**Computed change in volume per atom, gap between filled and empty levels and maximum atomic spin moment for bismuth-doped crystals**

This entry records the change in volume per atom, gap between filled and empty levels and maximum atomic spin moment of 11 bismuth-doped crystals. The values came from r2SCAN+D3(BJ) calculations run in VASP 6.6.1.

| crystal | crystal structure | defect | change in volume (%) | gap between filled and empty levels (eV) | max. spin moment of an atom (μB) |
|---|---|---|---|---|---|
| SnS2 | CdI2 type | Bi-doped, cell of 27 atoms | 1.433 | 0.00 | 0.09 |
| GeSiC2 | P-6m2 | Bi-doped, cell of 36 atoms | 6.550 | 0.12 | 0.11 |
| WMo3Se2S6 | Pmm2 | Bi-doped, cell of 24 atoms | 2.700 | 0.00 | 0.16 |
| W4TeSe4S3 | P3m1 | Bi-doped, cell of 36 atoms | 1.376 | 0.00 | 0.18 |
| W4Se5S3 | P3m1 | Bi-doped, cell of 36 atoms | 1.407 | 0.00 | 0.18 |
| W2Se3S | P3m1 | Bi-doped, cell of 24 atoms | 5.463 | 0.00 | 0.22 |
| TiS3 | P2_1/m | Bi-doped, cell of 32 atoms | 2.111 | 0.00 | 0.23 |
| HfS3 | P2_1/m | Bi-doped, cell of 32 atoms | 2.772 | 0.26 | 0.27 |
| HgSe | P3_221 | Bi-doped, cell of 24 atoms | 2.221 | 0.18 | 0.30 |
| HgS | P3_221 | Bi-doped, cell of 24 atoms | 4.042 | 0.36 | 0.32 |
| Mg3H4O5 | P-3m1 | Bi-doped, cell of 48 atoms | 7.975 | 0.57 | 0.33 |

Bi-doped Mg3H4O5 came out with the largest maximum atomic spin moment (0.33 μB), while Bi-doped SnS2 had the smallest maximum atomic spin moment (0.09 μB). In most cases, a crystal with a larger gap between filled and empty levels also showed a larger maximum atomic spin moment. Bi-doped GeSiC2 and Bi-doped W2Se3S were one exception. Although Bi-doped GeSiC2 had the larger gap between filled and empty levels (0.12 eV, against 0.00 eV for Bi-doped W2Se3S), its maximum atomic spin moment of 0.11 μB was smaller than the 0.22 μB of Bi-doped W2Se3S.